Results for crystals of space group P3m1 that contain copper: shear modulus, elastic constant C13, elastic constant C33 and elastic constant C12

Calculations with PET-OMat-S, carried out in UPET, gave the shear modulus, elastic constant C13, elastic constant C33 and elastic constant C12 of 12 crystals of space group P3m1 that contain copper shown in the table.

```
crystal     shear modulus (GPa)  C13 (GPa)  C33 (GPa)  C12 (GPa)
AlCuPt2                    56.8      111.5      316.9     135.01
CoCu2Ru                    75.8       98.3      280.8     127.17
Ta2CoCuSn2                 51.1       98.3      140.8     126.90
MgCu3O4                    27.4      102.5      193.8     116.04
NiCuAg                     48.9       85.0      225.7     104.38
TiCuAg2                    23.9       68.0      169.0      97.20
Zn3Cd2CuO6                 27.7       90.1      171.2      88.21
CuPd2Sb                    23.0       96.0      176.3      84.81
Cu2Ag7Sn3                   6.7       49.8      127.7      82.17
Al2GaCu2                   29.0       53.4      176.7      81.09
Al3CoCu                    76.5       57.5      259.9      79.16
Cu8Se3S5                   12.0       68.4      111.3      72.59
```

The elastic constant C33 tended to be higher where the shear modulus was higher, with some exceptions. Compared with MgCu3O4, Ta2CoCuSn2 had a higher shear modulus (51.1 GPa against 27.4 GPa) but a lower elastic constant C33 (140.8 GPa against 193.8 GPa), contrary to the trend.